Computed distance to the site's neighbours and density of states near the Fermi level for point defects in crystals that contain thallium

We calculated the distance to the site's neighbours and density of states near the Fermi level of 6 point defects in crystals that contain thallium with PBEsol, using the unnamed plane-wave code, and the results are given below.

| crystal | crystal structure | defect | mean distance to neighbours (Å) | DOS within 0.4 eV of the Fermi level (states/eV per atom) |
|---|---|---|---|---|
| TlCu2Te2 | I4/mmm | 25% Ni | 2.6266 | 0.444 |
| NaIn2TlC2 | P-6m2 | Pb-doped, cell of 24 atoms | 3.5542 | 0.276 |
| TlBAsP | R3m | 7.69% Ge | 2.2178 | 0.177 |
| Th3Tl5 | Cmcm | Sn-doped, cell of 32 atoms | 3.2735 | 0.632 |
| VTl2CS | P-6m2 | N-doped, cell of 35 atoms | 1.9449 | 0.493 |
| AlTlNi6N2 | P4/mmm | 16.7% Zn | 2.0335 | 0.594 |

Of all entries, the distance to the site's neighbours was largest for Pb-doped NaIn2TlC2 (3.5542 Å) and smallest for N-doped VTl2CS (1.9449 Å). In this set, the density of states near the Fermi level did not follow the distance to the site's neighbours in any recognisable pattern.